# Table of effective hole mass and band gap for crystals of space group Cc

This table covers 7 crystals of space group Cc. The effective hole mass and band gap shown for each were calculated with GLLB-SC, with GPAW 26.7.0 as the code. Before these calculations, all structures were relaxed with r2SCAN.

| crystal | hole mass (mₑ) | band gap (eV) |
|---|---|---|
| Ga2TeSeS | 0.5 | 3.104 |
| MgZn3O4 | 0.8 | 3.264 |
| Na4SnO3 | 2.2 | 4.011 |
| ZnSiAsP | 0.3 | 2.014 |
| TiGeN2O | 2.3 | 4.438 |
| Ga2Se3 | 0.4 | 2.235 |
| Ga3As2P | 0.2 | 1.613 |

Here the ranking by band gap is identical to the ranking by effective hole mass, without a single exception. The effective hole mass is largest for TiGeN2O (2.3 mₑ) and smallest for Ga3As2P (0.2 mₑ).